## Table of change in volume per atom and distance to the site's neighbours for zinc-doped crystals that contain phosphorus

Listed here are 11 zinc-doped crystals that contain phosphorus with their change in volume per atom and distance to the site's neighbours. The values were calculated with SevenNet-l3i5, using SevenNet.

```
crystal     crystal structure                      defect  change in volume (%)  mean distance to neighbours (Å)
AlInP2                    R3m  Zn-doped, cell of 28 atoms                 -1.77                             2.39
GaB2P3                 Cmc2_1  Zn-doped, cell of 24 atoms                 -0.55                             2.35
CaLiP                   P-62m  Zn-doped, cell of 27 atoms                 -0.39                             2.98
AlGaAsP                  Pmm2  Zn-doped, cell of 32 atoms                 -0.21                             2.43
AlGaInP3                 P3m1  Zn-doped, cell of 24 atoms                 -0.19                             2.42
Al5As3P2                  R3m  Zn-doped, cell of 40 atoms                 -0.13                             2.44
Al2In5AsP6               Imm2  Zn-doped, cell of 28 atoms                 -0.10                             2.45
Ga6SbAs3P2               P3m1  Zn-doped, cell of 36 atoms                 -0.07                             2.47
Al2Ga4As5P               P3m1  Zn-doped, cell of 36 atoms                  0.00                             2.47
ZrCuSiP                P4/nmm  Zn-doped, cell of 32 atoms                  0.78                             2.53
In2BAs2P                I-4m2  Zn-doped, cell of 30 atoms                  2.28                             2.56
```

In this table the largest change in volume per atom belongs to Zn-doped In2BAs2P (2.28 %) and the smallest to Zn-doped AlInP2 (-1.77 %). As a rule, though not without exceptions, the crystals whose change in volume per atom is larger also have the larger distance to the site's neighbours. The tendency does not hold for Zn-doped Al2In5AsP6 and Zn-doped CaLiP. With a change in volume per atom of -0.10 %, Zn-doped Al2In5AsP6 exceeds Zn-doped CaLiP (-0.39 %), while its distance to the site's neighbours of 2.45 Å is smaller than the 2.98 Å of Zn-doped CaLiP.